**Computed effective hole mass, energy above the bulk, layer spacing and electron affinity for sheets that contain molybdenum**

The effective hole mass, energy above the bulk, layer spacing and electron affinity of the 6 sheets that contain molybdenum in the following table are calculated values, obtained with PBE+D3(BJ) as implemented in GPAW 26.7.0.

| crystal | form | hole mass (mₑ) | energy above the bulk (J/m²) | layer spacing (Å) | electron affinity (eV) |
|---|---|---|---|---|---|
| WMoO4 | 2 layers | 0.5 | 0.48 | 5.018 | 5.41 |
| Mo2TeSe2S | 2 layers | 1.4 | 0.53 | 6.819 | 4.01 |
| MoS2 | 5 layers | 0.7 | 0.55 | 6.012 | 4.39 |
| MoSe2 | 3 layers | 1.0 | 0.58 | 6.348 | 4.05 |
| WMoSe4 | 4 layers | 0.9 | 0.59 | 6.396 | 4.00 |
| WMoS4 | 3 layers | 0.7 | 0.56 | 6.072 | 4.26 |

In general, a larger layer spacing goes along with a smaller electron affinity in this set. This is not without exceptions. Mo2TeSe2S, whose layer spacing of 6.819 Å is larger than that of WMoSe4 (6.396 Å), has an electron affinity of 4.01 eV, which is larger than the 4.00 eV of WMoSe4.